Chlorine-doped crystals, maximum gap near the Fermi level and change in volume per atom

Table of maximum gap near the Fermi level and change in volume per atom, calculated with LDA in the unnamed plane-wave code, covering 9 chlorine-doped crystals.

| crystal | crystal structure | defect | max. gap near the Fermi level (eV) | change in volume (%) |
|---|---|---|---|---|
| Be2Cd2HgTe5 | R3m | Cl-doped, cell of 30 atoms | 0.7 | -2.453 |
| Cs2Nb2I3Br3 | Amm2 | Cl-doped, cell of 30 atoms | 0.7 | -1.288 |
| W2Se3S | P3m1 | Cl-doped, cell of 24 atoms | 0.4 | -0.676 |
| Li3PSeS3 | Cm | Cl-doped, cell of 64 atoms | 1.1 | 0.183 |
| La2O3 | C2/m | Cl-doped, −2.4% biaxial strain in the (10-10) plane, cell of 40 atoms | 3.4 | 3.342 |
| In2O3 | Pbcn | Cl-doped, cell of 40 atoms | 0.9 | 3.521 |
| ZnO | wurtzite | Cl-doped, cell of 36 atoms | 0.8 | 3.729 |
| LaYO3 | P-3m1 | Cl-doped, cell of 30 atoms | 3.5 | 3.839 |
| Y2O3 | R-3c | Cl-doped, cell of 30 atoms | 4.3 | 3.843 |

There is a general tendency here for a larger maximum gap near the Fermi level to go with a larger change in volume per atom. Against the trend, Cl-doped Li3PSeS3 has a change in volume per atom of 0.183 %, smaller than the 3.729 % of Cl-doped ZnO, even though its maximum gap near the Fermi level of 1.1 eV is larger than the 0.8 eV of Cl-doped ZnO.